Overview of formation energy, Poisson's ratio and minimum optical phonon frequency in crystals of space group Cm

Values of formation energy, Poisson's ratio and minimum optical phonon frequency were calculated for 11 crystals of space group Cm using PET-MAD-S 1.6+D3(BJ) in UPET and are tabulated here.

| crystal | formation energy (eV/atom) | Poisson's ratio | min. optical phonon at Γ (cm⁻¹) |
|---|---|---|---|
| TiMo3Se2S6 | -1.07 | 0.2377 | 122.43 |
| Ga6TeSe3S2 | -0.68 | 0.2410 | 56.91 |
| Ga4SbAs2P | -0.37 | 0.2438 | 57.62 |
| Al4SbAs2P | -0.49 | 0.2625 | 64.25 |
| Ga5InS6 | -0.82 | 0.2628 | 65.63 |
| GaIn5Se6 | -0.66 | 0.2708 | 38.16 |
| In4TeSeS2 | -0.65 | 0.2731 | 36.54 |
| Ga3In3Sb2P4 | -0.30 | 0.2774 | 47.45 |
| GeSn2Se4S2 | -0.38 | 0.2891 | 50.99 |
| In4SbAs2P | -0.30 | 0.3094 | 40.22 |
| Mg5PbSe3S3 | -1.38 | 0.3906 | 32.42 |

The minimum optical phonon frequency mostly decreases as the Poisson's ratio increases, with some exceptions. Ga5InS6 is an exception to this: its Poisson's ratio is higher than that of Ga6TeSe3S2 (0.2628 against 0.2410), yet its minimum optical phonon frequency is higher (65.63 cm⁻¹ against 56.91 cm⁻¹). A further case concerns GeSn2Se4S2 and GaIn5Se6. Here GeSn2Se4S2 has the higher Poisson's ratio, 0.2891 against 0.2708 for GaIn5Se6, and its minimum optical phonon frequency (50.99 cm⁻¹) is still higher than that of GaIn5Se6 (38.16 cm⁻¹). At 0.3906, the Poisson's ratio of Mg5PbSe3S3 is the highest in the set. The Poisson's ratio of TiMo3Se2S6, 0.2377, is the lowest. The Poisson's ratio is almost equal for TiMo3Se2S6 and Ga6TeSe3S2, at 0.2377 and 0.2410. Their minimum optical phonon frequency differs clearly, with 122.43 cm⁻¹ against 56.91 cm⁻¹.